Crystals of space group P-3m1 that contain tin, volume per atom and density

Here are calculated volume per atom and density for 11 crystals of space group P-3m1 that contain tin. The calculations were done with PBE in the unnamed plane-wave code. The mean atomic mass column comes from the chemical formula alone.

```
crystal   volume per atom (Å³)  density (g/cm³)  mean atomic mass (u)
Cu5SnO2                  14.10             6.90                  58.6
BeSn2C2                  16.54             5.43                  54.1
SnC4                     19.07             2.90                  33.4
Sn3O2                    19.75             6.53                  77.6
Ge5SnSe6                 23.44             5.64                  79.6
Ta2Sn3                   23.79            10.02                 143.6
Si2Sn                    24.86             3.89                  58.3
Sn3S2                    25.12             5.56                  84.0
GeSn5                    26.76             6.89                 111.0
Sn3Se2                   27.47             6.21                 102.8
Hf3SnTe8                 35.05             6.61                 139.6
```

Where the volume per atom is larger, the mean atomic mass is usually higher too. One case against the trend: for Sn3Se2 the volume per atom is 27.47 Å³ and the mean atomic mass is 102.8 u, for Ta2Sn3 the volume per atom is 23.79 Å³ and the mean atomic mass is 143.6 u. The larger volume per atom here comes with the lower mean atomic mass. SnC4 and Cu5SnO2 likewise do not fit. Of the two, SnC4 has the larger volume per atom, 19.07 Å³ as opposed to 14.10 Å³, yet I get a mean atomic mass of 33.4 u for SnC4, which is lower than the 58.6 u of Cu5SnO2. For Ge5SnSe6 the volume per atom is 23.44 Å³ and for Ta2Sn3 it is 23.79 Å³, nearly the same, while the mean atomic mass is 79.6 u for Ge5SnSe6 and 143.6 u for Ta2Sn3.